The table below lists the densities of 13 crystals of two elements, calculated with HSEsol in VASP 6.6.1. I added the mean atomic mass for comparison. It comes from the formula, not from the calculations.

| crystal | density (g/cm³) | mean atomic mass (u) |
|---|---|---|
| NbPt (Pmma) | 15.246 | 144 |
| NbPt (CsCl type) | 14.594 | 144 |
| PdTe (NiAs type) | 9.381 | 117 |
| PdTe (zinc blende) | 7.547 | 117 |
| CdSe (rock salt) | 7.162 | 96 |
| Cu3Sn (Fm-3m) | 9.234 | 77 |
| AlTe (rock salt) | 5.359 | 77 |
| Al3W (I4/mmm) | 7.486 | 66 |
| TaAl3 (I4/mmm) | 7.066 | 65 |
| InN (zinc blende) | 7.070 | 64 |
| Al2Ru (Fddd) | 6.402 | 52 |
| CoSi2 (fluorite) | 5.241 | 38 |
| TiAl3 (I4/mmm) | 3.482 | 32 |

The density ranges from 3.482 g/cm³ for TiAl3 to 15.246 g/cm³ for NbPt (Pmma). On the whole, the mean atomic mass tends to be higher where the density is higher. InN and AlTe go against this. The density of InN is higher (7.070 g/cm³ against 5.359 g/cm³), but its mean atomic mass is lower than that of AlTe (64 u against 77 u). AlTe is the less dense of the two even though its atoms are heavier, because they take up more room: a volume per atom of 23.949 Å³ against 15.129 Å³ for InN. The density is almost the same for PdTe (zinc blende) and Al3W, 7.547 g/cm³ and 7.486 g/cm³, while the mean atomic mass differs clearly, 117 u against 66 u. The 5 crystals that contain aluminium have a mean density of 5.959 g/cm³, the others one of 9.434 g/cm³.